For 15 crystals of two elements, the minimum direct gaps were calculated with G0W0@PBE. The calculations were done in VASP. The table shows the results. These calculations start from structures that had already been relaxed with r2SCAN+D3(BJ). The mean atomic mass depends only on the chemical formula. It is therefore not a calculated property.

| crystal | minimum direct gap (eV) | mean atomic mass (u) |
|---|---|---|
| ZrBr4 (P2/c) | 4.795 | 82.2 |
| CdCl2 (R-3m) | 5.594 | 61.1 |
| TiCl4 (P2/c) | 4.789 | 37.9 |
| PI3 (P6_3) | 3.255 | 102.9 |
| SiS2 (Ibam) | 5.008 | 30.7 |
| BeCl2 (Ibam) | 9.429 | 26.6 |
| LiCl (zinc blende) | 8.927 | 21.2 |
| CuI (zinc blende) | 2.124 | 95.2 |
| HgI2 (Cmc2_1) | 3.438 | 151.5 |
| TeBr (C2/m) | 1.663 | 103.8 |
| ZrSe2 (CdI2 type) | 1.879 | 83.1 |
| Bi2S3 (R-3m) | 1.094 | 102.8 |
| HgBr2 (Cmc2_1) | 3.846 | 120.1 |
| PBr3 (P6_3) | 5.006 | 67.7 |
| ZrS2 (CdI2 type) | 2.448 | 51.8 |

The minimum direct gap ranges from 1.094 eV for Bi2S3 to 9.429 eV for BeCl2. Most crystals with a larger minimum direct gap show a lower mean atomic mass. This does not have to hold for every pair. One exception can be seen when HgBr2 is compared with ZrSe2. HgBr2 has the larger minimum direct gap, 3.846 eV against 1.879 eV. But its mean atomic mass is higher, 120.1 u against 83.1 u. The tendency also fails for HgI2 and Bi2S3. HgI2 has a minimum direct gap of 3.438 eV, while Bi2S3 has 1.094 eV. So HgI2 has the larger minimum direct gap. Its mean atomic mass is higher, though, with 151.5 u against 102.8 u for Bi2S3. The 4 crystals that contain chlorine have a mean minimum direct gap of 7.185 eV. The other crystals have a mean minimum direct gap of 3.141 eV.